**Computed gap between filled and empty levels and maximum atomic spin moment for point defects in crystals that contain sulfur**

For each of 9 point defects in crystals that contain sulfur, the table shows the gap between filled and empty levels and maximum atomic spin moment. These are calculated values (r2SCANh, VASP 6.6.1). The geometries used here had been relaxed with PBEsol first.

| crystal | crystal structure | defect | gap between filled and empty levels (eV) | max. spin moment of an atom (μB) |
|---|---|---|---|---|
| NaS | Cmcm | 25% Ca, +1.5% biaxial strain in the (11-20) plane | 0.99 | 0.3 |
| Be3CdSe3S | R3m | Sb-doped, cell of 32 atoms | 0.94 | 0.3 |
| ScInCS | P3m1 | C vacancy, cell of 35 atoms | 0.72 | 0.6 |
| BaPbS2 | R-3m | As-doped, cell of 28 atoms | 0.60 | 0.3 |
| MgCdS2 | P3m1 | Ag-doped, cell of 36 atoms | 0.37 | 0.2 |
| MgCdSeS | R3m | H interstitial, cell of 29 atoms | 0.36 | 0.1 |
| CdS | wurtzite | Cd vacancy, cell of 35 atoms | 0.19 | 0.2 |
| Mn2SiS4 | Pnma | Sb-doped, cell of 28 atoms | 0.00 | 4.5 |
| MnSO4 | Cmcm | 12.5% N | 0.00 | 4.3 |

Knowing the maximum atomic spin moment of a crystal in this table says little about its gap between filled and empty levels.